## Crystals of space group R3m: mean nearest-neighbour distance and minimum optical phonon frequency

The mean nearest-neighbour distance and minimum optical phonon frequency tabulated here were calculated for 9 crystals of space group R3m. The calculations used PBEsol and were run in VASP.

```
crystal      mean nearest-neighbour distance (Å)  min. optical phonon at Γ (cm⁻¹)
TaSiC2                                      1.96                              137
LiAlS2                                      2.23                               82
Al2Ga3As2P3                                 2.38                               54
CdSnPb2Se4                                  2.95                               45
ZnBe3Te4                                    2.45                               44
InTlP2                                      2.56                               43
AlGa3InSb5                                  2.67                               28
Zn4CdTe2Se3                                 2.51                               26
In5Sb3AsP                                   2.68                               24
```

At 137 cm⁻¹, the minimum optical phonon frequency of TaSiC2 exceeds that of every other entry, and at 24 cm⁻¹, the minimum optical phonon frequency of In5Sb3AsP is below all the rest. Taken as a whole, the table suggests that a lower minimum optical phonon frequency usually accompanies a larger mean nearest-neighbour distance. An exception is CdSnPb2Se4 compared with Zn4CdTe2Se3: although the mean nearest-neighbour distance of CdSnPb2Se4 is larger (2.95 Å against 2.51 Å), its minimum optical phonon frequency is higher (45 cm⁻¹ against 26 cm⁻¹). If the table is divided according to whether the crystals contain indium, the 3 that do have a mean minimum optical phonon frequency of 32 cm⁻¹ and the rest 65 cm⁻¹.